For this exercise we calculated the minimum direct gaps of 7 crystals that contain silicon with HSE06, using VASP, and collected the results in the table. Each crystal structure was first relaxed with r2SCAN, and the calculations started from these geometries. No calculation is behind the mean atomic mass. The formula of each crystal determines it.

```
crystal          mean atomic mass (u)  minimum direct gap (eV)
Si3SnC2 (P321)                  37.83                    2.034
HfSi3Ge2N8 (Cc)                 37.15                    4.534
HfTi2SiO8 (Pm)                  35.86                    3.342
Si5Ge (P-6m2)                   35.51                    1.511
MnSiO3 (R-3)                    26.20                    5.454
Si3GeO8 (P3)                    23.74                    6.774
SiO2 (rutile)                   20.03                    7.674
```

Crystals with a larger minimum direct gap mostly have a lower mean atomic mass, although this is a tendency rather than a strict rule. A counterexample is found in HfSi3Ge2N8 and Si5Ge: 4.534 eV against 1.511 eV in minimum direct gap, so HfSi3Ge2N8 has the larger minimum direct gap, but 37.15 u against 35.51 u in mean atomic mass, so its mean atomic mass is higher. The minimum direct gap ranges from 1.511 eV for Si5Ge to 7.674 eV for SiO2. Among the crystals that contain oxygen, 4 in number, the minimum direct gap averages 5.811 eV. The other crystals average 2.693 eV.